### Density of states near the Fermi level and volume per atom for crystals that contain niobium

We calculated the density of states near the Fermi level and volume per atom of 9 crystals that contain niobium with r2SCAN+rVV10, using VASP 6.6.1. The values are collected below. The mean atomic mass is not a calculated result. It follows from the formula.

| crystal | DOS within 0.2 eV of the Fermi level (states/eV per atom) | volume per atom (Å³) | mean atomic mass (u) |
|---|---|---|---|
| Nb3Si (Pm-3n) | 1.275 | 16.443 | 76.7 |
| TiNbMo2 (Heusler) | 1.107 | 16.209 | 83.2 |
| NbRuMo2 (P4/mmm) | 1.000 | 15.667 | 96.5 |
| NbTeSe (P6_3mc) | 0.981 | 25.014 | 99.8 |
| Nb3V3Ru2 (R3m) | 0.631 | 14.925 | 79.2 |
| NbAu3 (P4/mmm) | 0.532 | 17.298 | 171.0 |
| NbSnPbC (R3m) | 0.460 | 22.552 | 107.7 |
| NbN (NiAs type) | 0.294 | 11.027 | 53.5 |
| Sr2HfNbO6 (P4/mmm) | 0.285 | 13.585 | 54.3 |

NbTeSe has the largest volume per atom, at 25.014 Å³. NbN has the smallest, at 11.027 Å³. The volume per atom and the mean atomic mass tend to rise together: where the volume per atom is larger, the mean atomic mass is usually higher. An exception appears with Nb3Si, whose volume per atom of 16.443 Å³ exceeds that of NbRuMo2 (15.667 Å³). Its mean atomic mass, 76.7 u, is nevertheless lower than that of NbRuMo2, 96.5 u.